Point defects in crystals that contain bismuth: calculated maximum gap near the Fermi level and defect formation energy

Here we present maximum gap near the Fermi level and defect formation energy for 12 point defects in crystals that contain bismuth, all calculated with r2SCAN in GPAW.

```
crystal    crystal structure                                                       defect  max. gap near the Fermi level (eV)  defect formation energy (eV)
YPtBi           half-Heusler                             B interstitial, cell of 25 atoms                                0.21                         3.914
ZrCoBi          half-Heusler                                 Bi vacancy, cell of 23 atoms                                0.43                         5.097
KMgBi                 P4/nmm                                 Bi vacancy, cell of 23 atoms                                0.61                         3.356
BiSbTe3                    –  Te vacancy (next to 2 Bi and 1 Sb), sheet, cell of 19 atoms                                0.67                         1.436
BiSI                    Pnma                                 Bi vacancy, cell of 23 atoms                                0.69                         3.220
Na3BiSe4               I-43m                                 Bi vacancy, cell of 31 atoms                                0.70                         0.888
PbBi2Se4                   –            Se vacancy (3-fold site), sheet, cell of 27 atoms                                0.72                         1.956
BiSbTe2Se                  –     Se-on-Te antisite (site 1 of 4), sheet, cell of 20 atoms                                0.98                        -0.135
Na3BiO4                 P2/c                    O vacancy (4-fold site), cell of 31 atoms                                1.05                         2.682
BiVO4                 I4_1/a                             V interstitial, cell of 25 atoms                                1.10                        -0.118
Ga2BiSe4              P4/nnc                            Cu interstitial, cell of 29 atoms                                1.17                         1.674
SrBi2O6                P-31m                             H interstitial, cell of 28 atoms                                1.70                        -0.599
```

At the two ends of the maximum gap near the Fermi level range sit the H interstitial in SrBi2O6, with 1.70 eV, and the B interstitial in YPtBi, with 0.21 eV. Crystals with a higher defect formation energy tend to have a smaller maximum gap near the Fermi level. For the O vacancy in Na3BiO4 and the Te vacancy in BiSbTe3 the pattern is reversed: the O vacancy in Na3BiO4 leads in defect formation energy (2.682 eV against 1.436 eV), yet its maximum gap near the Fermi level is larger (1.05 eV against 0.67 eV).

The defects are neutral, and their energies refer to atoms exchanged with the pure elements.